For 8 films with (0001) faces that contain oxygen, the table gives the surface energy and mean nearest-neighbour distance, as calculated with MACE-MPA-0 in MACE.

| crystal | crystal structure | film | surface energy (J/m²) | mean nearest-neighbour distance (Å) |
|---|---|---|---|---|
| Cu3AgO2(0001) | R-3m | 12.3 Å | 0.3 | 1.92 |
| SiO2(0001) | P3_221 | 7.3 Å | 2.2 | 1.59 |
| Sc2O3(0001) | R-3c | 9.6 Å | 1.3 | 2.04 |
| Lu2O3(0001) | P-3m1 | 5.8 Å | 0.8 | 2.23 |
| GeO2(0001) | P3_221 | 11.4 Å | 0.4 | 1.76 |
| Ti2O3(0001) | R-3c | 6.9 Å | 1.2 | 1.92 |
| Rh2O3(0001) | R-3c | 14.0 Å | 0.8 | 2.00 |
| Gd2O3(0001) | P-3m1 | 17.9 Å | 0.8 | 2.32 |

The largest mean nearest-neighbour distance belongs to Gd2O3(0001), at 2.32 Å. The smallest belongs to SiO2(0001), at 1.59 Å. Surface energy and mean nearest-neighbour distance appear unrelated in these data.